The table lists the maximum atomic spin moment, defect formation energy and gap between filled and empty levels of 16 point defects in crystals that contain oxygen, calculated with PBEsol in GPAW 26.7.0.

| crystal | crystal structure | defect | max. spin moment of an atom (μB) | defect formation energy (eV) | gap between filled and empty levels (eV) |
|---|---|---|---|---|---|
| LuTaO4 | P2/c | Lu vacancy, cell of 23 atoms | 0.073 | 13.510 | 0.0 |
| Mg2SiGeO6 | R3 | Mg-on-Ge antisite, cell of 40 atoms | 0.114 | 2.905 | 0.0 |
| NaCoO2 | R-3m | Na vacancy, cell of 27 atoms | 0.126 | 1.524 | 0.0 |
| Mg2ZnO3 | P-3m1 | Zn vacancy, +3% biaxial strain in the (0001) plane, cell of 23 atoms | 0.132 | 5.404 | 0.0 |
| Ba5SrO6 | C2/m | Ba vacancy (site 1 of 3), cell of 23 atoms | 0.152 | 6.689 | 0.0 |
| Zn4SiSnO8 | I-4 | Zn vacancy, cell of 27 atoms | 0.185 | 6.255 | 0.0 |
| BaTiO3 | P4mm | Ti vacancy, cell of 29 atoms | 0.253 | 14.775 | 0.0 |
| Ba2CuBrO2 | R-3m | Ba vacancy, cell of 23 atoms | 0.263 | 6.518 | 0.1 |
| Ba2ScCuO4 | P4/mmm | Sc interstitial, cell of 33 atoms | 0.314 | 0.886 | 0.8 |
| SnSiO4 | Cmmm | Si vacancy, +2% biaxial strain in the (001) plane, cell of 23 atoms | 0.359 | 13.494 | 0.0 |
| BaSb2O6 | P-31m | Sb vacancy, cell of 26 atoms | 0.414 | 13.635 | 0.3 |
| BAsO4 | I-4 | B vacancy, cell of 29 atoms | 0.414 | 11.317 | 0.3 |
| TiSiO4 | F-43m | Ti vacancy, cell of 23 atoms | 0.476 | 17.199 | 0.2 |
| SiGeO4 | P2_1 | Ge vacancy, cell of 23 atoms | 0.584 | 11.648 | 1.1 |
| NaRhO2 | R-3m | Rh-on-Na antisite, −3% biaxial strain in the (0001) plane, cell of 28 atoms | 1.369 | 5.071 | 0.7 |
| GeNi2O4 | spinel | H interstitial, cell of 29 atoms | 1.539 | 1.059 | 0.0 |

In this table, the defect formation energy and the maximum atomic spin moment show no clear relation. The defect formation energy ranges from 0.886 eV for the Sc interstitial in Ba2ScCuO4 to 17.199 eV for the Ti vacancy in TiSiO4. The defects are neutral. Their energies refer to atoms exchanged with the pure elements.